For 18 point defects in crystals that contain silicon, the distance to the site's neighbours and change in volume per atom were computed with SevenNet-0 in SevenNet, and the results appear in the table.

| crystal | crystal structure | defect | mean distance to neighbours (Å) | change in volume (%) |
|---|---|---|---|---|
| SiGe5Sn3C9 | P31m | In-doped, cell of 36 atoms | 2.179 | 0.3 |
| SiO2 | I-42d | Sb-doped, cell of 48 atoms | 1.972 | 2.2 |
| Si | R-3m | 6.25% P, −2% biaxial strain in the (111) plane | 2.359 | -0.4 |
| V2SiC | R-3m | 25% N | 1.979 | -1.7 |
| NiSi | Pnma | 25% As | 2.485 | 3.5 |
| SiGe | Cm | 8.33% As, −1% biaxial strain in the (10-10) plane | 2.460 | 0.1 |
| W2MoSi6 | C222 | Nb-doped, cell of 36 atoms | 2.674 | 0.8 |
| WSiC2 | P6_3mc | Cr-doped, cell of 32 atoms | 1.998 | -1.8 |
| SiGeSn2 | P-4m2 | As-doped, cell of 32 atoms | 2.730 | 1.0 |
| SiC | P6_3mc | N-doped, cell of 32 atoms | 1.907 | -0.6 |
| Ni3IrSi3Ge | Pm | 16.7% Sb | 2.665 | 4.8 |
| HfPdSi | Pnma | 25% Ta | 3.025 | -1.9 |
| SiGeSn | Pmm2 | 12.5% In | 2.739 | -0.1 |
| SiGe7 | P3m1 | Al-doped, cell of 32 atoms | 2.488 | 0.3 |
| MgSiO3 | R3c | F-doped, cell of 40 atoms | 2.093 | 1.6 |
| SnSiO4 | P-42_1m | 12.5% N | 2.083 | 2.9 |
| Si7C | Amm2 | Mg-doped, cell of 32 atoms | 2.503 | 1.6 |
| Li4SiGeS6 | Cm | Zn-doped, cell of 36 atoms | 2.397 | -0.8 |

- No crystal in the table exceeded the distance to the site's neighbours of HfPdSi with 25% Ta, which came to 3.025 Å, and none fell below the 1.907 Å of N-doped SiC.
- The distances to the site's neighbours did not follow the changes in volume per atom in any evident way.
- The mean distance to the site's neighbours was 2.049 Å for the 3 crystals that contain oxygen and 2.439 Å for the remainder.